Minimum optical phonon frequency, maximum zone-centre phonon frequency without LO shift and density of crystals that contain hafnium

Below you find the minimum optical phonon frequency, maximum zone-centre phonon frequency without LO shift and density of 10 crystals that contain hafnium. None of these values were measured. They were calculated with PET-OMat-S in UPET 0.3.1.

| crystal | min. optical phonon at Γ (cm⁻¹) | max. phonon at Γ, no LO shift (cm⁻¹) | density (g/cm³) |
|---|---|---|---|
| Hf6C5 (C2/m) | 135.0 | 672 | 12.452 |
| Zr2HfTi2N5 (Immm) | 118.9 | 574 | 7.859 |
| HfCo3 (R-3m) | 70.2 | 234 | 11.551 |
| Zr2HfN3 (P6_3/mmc) | 62.5 | 623 | 9.287 |
| HfNbCrN3 (I4mm) | 32.7 | 690 | 9.438 |
| HfNiF6 (Fm-3m) | 18.6 | 671 | 4.489 |
| Hf2SiGeO8 (P-4m2) | −32.0 | 1064 | 3.312 |
| ZrHfAl2Ni2 (Amm2) | −40.3 | 355 | 7.719 |
| Hf2Nb (P-3m1) | −68.1 | 189 | 11.678 |
| ZrHfWN3 (Imm2) | −76.5 | 588 | 12.086 |

Which crystal has the highest minimum optical phonon frequency? The answer is Hf6C5, with 135.0 cm⁻¹. The lowest minimum optical phonon frequency is found for ZrHfWN3, with −76.5 cm⁻¹. Sorting the crystals by minimum optical phonon frequency does not sort them by maximum zone-centre phonon frequency without LO shift. No clear link between the two appears here. Look at the signs of the phonon frequencies in this table. A negative value here stands for an imaginary frequency. An imaginary frequency means that the structure is not stable in this form.